Calculations with MACE at the MACE-MPA-0+D3(BJ) level have now been completed for 18 gallium vacancies, and the table gives their maximum shift of a host atom, defect formation energy and outward shift of the neighbours.

```
crystal     crystal structure                                      defect  max. shift of a host atom (Å)  defect formation energy (eV)  mean outward shift of neighbours (Å)
Ga5Sb2As2P                R3m  Ga vacancy (site 2 of 5), cell of 29 atoms                           2.14                           1.8                                  -0.5
GaInS2                    R3m                Ga vacancy, cell of 27 atoms                           1.30                           2.3                                  -0.6
GaInTe2                 P-6m2                Ga vacancy, cell of 31 atoms                           1.16                           1.5                                  -0.5
GaInSeS                 P-6m2                Ga vacancy, cell of 31 atoms                           1.00                           2.6                                   0.2
YGaN2                   P-4m2                Ga vacancy, cell of 31 atoms                           0.49                           4.3                                   0.2
InGaZnO4                  R3m                Ga vacancy, cell of 27 atoms                           0.48                           8.4                                   0.2
AlGa2As3                 P3m1  Ga vacancy (site 1 of 2), cell of 23 atoms                           0.33                           2.8                                  -0.3
Ga5As4P                   R3m  Ga vacancy (site 4 of 5), cell of 29 atoms                           0.32                           2.8                                  -0.3
Ga3AlAs4                 P3m1  Ga vacancy (site 2 of 3), cell of 31 atoms                           0.28                           2.8                                  -0.3
Ga2CuAgSe4                I-4  Ga vacancy (site 2 of 2), cell of 31 atoms                           0.26                           2.5                                  -0.2
ScAlGaInO6                 R3                Ga vacancy, cell of 39 atoms                           0.24                           8.7                                   0.2
Ga4InP5                  Imm2  Ga vacancy (site 1 of 2), cell of 29 atoms                           0.22                           2.8                                  -0.2
AlGa5P3N3                P3m1  Ga vacancy (site 3 of 5), cell of 47 atoms                           0.21                           3.0                                   0.1
Al2GaInN4                Pmm2                Ga vacancy, cell of 31 atoms                           0.20                           7.5                                   0.1
GaInO3                    R-3                Ga vacancy, cell of 39 atoms                           0.19                           9.0                                   0.2
AlGa2InO6                  R3  Ga vacancy (site 1 of 2), cell of 39 atoms                           0.19                           8.9                                   0.2
AlGa5P6                  P3m1  Ga vacancy (site 1 of 5), cell of 47 atoms                           0.19                           3.2                                  -0.2
AlGaInN3                 P3m1                Ga vacancy, cell of 23 atoms                           0.14                           3.7                                   0.1
```

Looking across the table, outward shift of the neighbours and defect formation energy tend to rise together, although the trend is not strict. The trend does not hold for the Ga vacancy in GaInSeS and the Ga vacancy in AlGa5P6. Although the Ga vacancy in GaInSeS has the larger outward shift of the neighbours (0.2 Å against -0.2 Å), its defect formation energy is lower: 2.6 eV against 3.2 eV. The Ga vacancy in Ga2CuAgSe4 and the Ga vacancy in AlGa2As3 also go against the tendency. Although the outward shift of the neighbours of the Ga vacancy in Ga2CuAgSe4 is larger (-0.2 Å against -0.3 Å), its defect formation energy of 2.5 eV is lower than the 2.8 eV found for the Ga vacancy in AlGa2As3. The 4 crystals that contain oxygen have a mean defect formation energy of 8.8 eV, and the others one of 3.1 eV. The highest defect formation energy in the table belongs to the Ga vacancy in GaInO3, at 9.0 eV, and the lowest to the Ga vacancy in GaInTe2, at 1.5 eV.